In this section we compare 11 crystals of two elements. With HSE03 in VASP, we calculate their band gaps, which the table lists. The calculations use crystal structures that we relax beforehand with LDA. We do not calculate the mean atomic mass. We take it from the formula of each crystal.

| crystal | structure | mean atomic mass (u) | band gap (eV) |
|---|---|---|---|
| NaF | rock salt | 21.0 | 8.618 |
| MgS | wurtzite | 28.2 | 4.473 |
| Li2O | Pn-3m | 10.0 | 4.125 |
| ZnS | wurtzite | 48.7 | 3.459 |
| CeO2 | fluorite | 57.4 | 3.415 |
| Ag2O | Pn-3m | 77.2 | 1.056 |
| SiC | R-3m | 20.0 | 0.908 |
| PbSe | rock salt | 143.1 | 0.434 |
| MnSe2 | Pa-3 | 71.0 | 0.000 |
| MnTe2 | Pa-3 | 103.4 | 0.000 |
| TaAs | I4_1md | 127.9 | 0.000 |

As a rule, the table shows a lower mean atomic mass for crystals whose band gap is larger. The trend breaks for ZnS and SiC. Although the band gap of ZnS is larger (3.459 eV, compared with 0.908 eV for SiC), the mean atomic mass of ZnS is higher (48.7 u, compared with 20.0 u).